The 16 crystals of three elements in the table below were treated with optB88-vdW in CP2K 2026.2, and their calculated effective electron mass, effective hole mass and minimum direct gap are listed. All calculations were carried out on structures relaxed beforehand with r2SCAN. Unlike the other columns, the mean atomic mass is obtained from the formula rather than from the calculations.

```
crystal,structure,electron mass (mₑ),hole mass (mₑ),minimum direct gap (eV),mean atomic mass (u)
K3Sb2Cl9,P321,0.967,0.865,2.666,48.56
Sc4InN5,I4/m,0.545,0.446,1.492,36.47
ZrSiC2,P6_3mc,0.495,0.659,0.920,35.83
CdSnO2,P2_1/m,0.441,0.948,1.150,65.78
Al3In2P5,R3m,0.365,0.305,1.507,46.55
Mg4Zn3O7,R-3m,0.342,1.257,2.073,28.95
BaCu2O2,I4_1/amd,0.320,0.919,1.301,59.28
Sc5InN6,C2/m,0.308,0.382,0.602,35.30
SnSiO4,P-42_1m,0.292,1.622,2.253,35.13
HfSn3O8,Cmmm,0.273,1.672,1.955,55.22
Na2PdC2,P-3m1,0.222,0.784,0.893,35.28
HfSnS4,Imma,0.187,0.722,0.406,70.91
Ga3In2P5,R3m,0.078,0.188,0.699,59.37
Ga2InP3,P3m1,0.077,0.179,0.814,57.86
ZnCd4Te5,R3m,0.060,0.150,0.644,115.30
AlGa4As5,R3m,0.035,0.095,0.543,68.05
```

Values of the effective hole mass range from 0.095 mₑ for AlGa4As5 to 1.672 mₑ for HfSn3O8. A larger effective hole mass is, on the whole, accompanied by a larger minimum direct gap. The comparison of Na2PdC2 with Al3In2P5 runs counter to this trend. Although Na2PdC2 has the larger effective hole mass of the two (0.784 mₑ against 0.305 mₑ), its minimum direct gap is smaller (0.893 eV against 1.507 eV).